The density of states near the Fermi level and Fermi velocity shown below were not measured but calculated, with LDA in GPAW, for 12 crystals that contain nickel. It is important to know that the atomic positions and cell shapes came from an earlier relaxation with PBE. One column needs no calculation at all: the mean atomic mass comes straight from the formula of each crystal.

| crystal | structure | mean atomic mass (u) | DOS within 0.2 eV of the Fermi level (states/eV per atom) | mean Fermi velocity (×10⁵ m/s) |
|---|---|---|---|---|
| Al2NiCu | P4/mmm | 44.05 | 0.2 | 9.060 |
| ZnInNiSb | P3m1 | 90.16 | 0.4 | 7.632 |
| NiAgSn2 | P-3m1 | 101.00 | 0.5 | 7.407 |
| ZnInNiP | P3m1 | 67.47 | 0.4 | 6.959 |
| ZnInNiAs | P3m1 | 78.45 | 0.4 | 6.604 |
| NiPdGe2 | Pmm2 | 77.59 | 0.3 | 6.136 |
| Zn2NiPd | P4/mmm | 73.97 | 0.4 | 5.734 |
| ZnNiSe2 | R-3m | 70.50 | 0.6 | 4.972 |
| CoNiW2 | Pmmm | 121.33 | 0.7 | 3.769 |
| FeNi | R-3m | 57.27 | 1.0 | 3.304 |
| CoNiSi2 | Pmm2 | 43.45 | 0.5 | 3.190 |
| NiCuRh | I4mm | 75.05 | 1.6 | 2.237 |

Of all the crystals listed, NiCuRh has the highest density of states near the Fermi level (1.6 states/eV per atom) and Al2NiCu the lowest (0.2 states/eV per atom). The density of states near the Fermi level and the Fermi velocity generally move in opposite directions here: where the density of states near the Fermi level is higher, the Fermi velocity is usually lower. The comparison of NiAgSn2 with NiPdGe2 goes against the trend. Although NiAgSn2 has the higher density of states near the Fermi level of the two, 0.5 states/eV per atom rather than 0.3 states/eV per atom, its Fermi velocity is higher: 7.407 ×10⁵ m/s against 6.136 ×10⁵ m/s.